Comparison of band gap and density across crystals that contain gallium

Listed below are the band gap and density of 8 crystals that contain gallium. None of the values is taken from experiment: each was calculated with PBE, with the unnamed code used for the runs.

```json
[
  {"crystal": "GaAgTe2", "structure": "I-42d", "band gap (eV)": 0.2, "density (g/cm³)": 5.678},
  {"crystal": "Ga2SbP", "structure": "P3m1", "band gap (eV)": 0.0, "density (g/cm³)": 4.802},
  {"crystal": "GaInTe3", "structure": "R3c", "band gap (eV)": 0.0, "density (g/cm³)": 6.030},
  {"crystal": "Ga3As2N", "structure": "P3m1", "band gap (eV)": 0.0, "density (g/cm³)": 5.273},
  {"crystal": "Mg4GaNi5", "structure": "P4/m", "band gap (eV)": 0.0, "density (g/cm³)": 5.531},
  {"crystal": "Ga4Ni", "structure": "I4/mmm", "band gap (eV)": 0.0, "density (g/cm³)": 6.427},
  {"crystal": "GaBiO3", "structure": "R3c", "band gap (eV)": 2.9, "density (g/cm³)": 8.579},
  {"crystal": "AlGa4Sb3P2", "structure": "Cm", "band gap (eV)": 0.3, "density (g/cm³)": 4.690}
]
```

Of the crystals listed, GaBiO3 has the highest density (8.579 g/cm³), while AlGa4Sb3P2 has the lowest density (4.690 g/cm³). If the crystals are sorted by band gap, the values of density show no recognisable trend.